Computed electron affinity, minimum direct gap and ionisation energy for a set of films that contain gallium

Listed below are 10 films that contain gallium with their electron affinity, minimum direct gap and ionisation energy, as obtained from rev-vdW-DF2 calculations in CP2K. The crystal structures used here had been relaxed beforehand with PBE.

```
crystal	crystal structure	film	electron affinity (eV)	minimum direct gap (eV)	ionisation energy (eV)
GaSb(110)	zinc blende	13.2 Å	4.25	0.5	4.6
CaGa2As2(11-20)	R-3m	8.1 Å	3.73	0.2	3.9
Ga2InN3(010)	Imm2	15.0 Å	5.36	0.7	6.1
Al2Ga2Sb3As(11-20)	R3m	10.8 Å	4.15	0.7	4.8
GaCuSe2(110)	I-42d	8.0 Å	4.22	1.0	5.2
Al2GaSbAs2(11-20)	P3m1	8.4 Å	4.19	1.3	5.2
AgGaS2(110)	I-42d	8.2 Å	4.62	1.6	6.1
GaP(10-10)	wurtzite	10.1 Å	3.92	1.5	5.3
Ga4InAs2P3(11-20)	R3m	8.0 Å	3.99	1.3	5.2
Ga5AsP4(010)	Cm	7.9 Å	4.11	1.5	5.3
```

A mean ionisation energy of 4.9 eV is obtained for the 5 crystals that contain arsenic, compared with 5.5 eV for the others. Crystals with a higher ionisation energy tend to have a larger minimum direct gap as well. An exception to this tendency is Ga2InN3(010): its ionisation energy is higher than that of Al2GaSbAs2(11-20) (6.1 eV against 5.2 eV), yet its minimum direct gap is smaller (0.7 eV against 1.3 eV).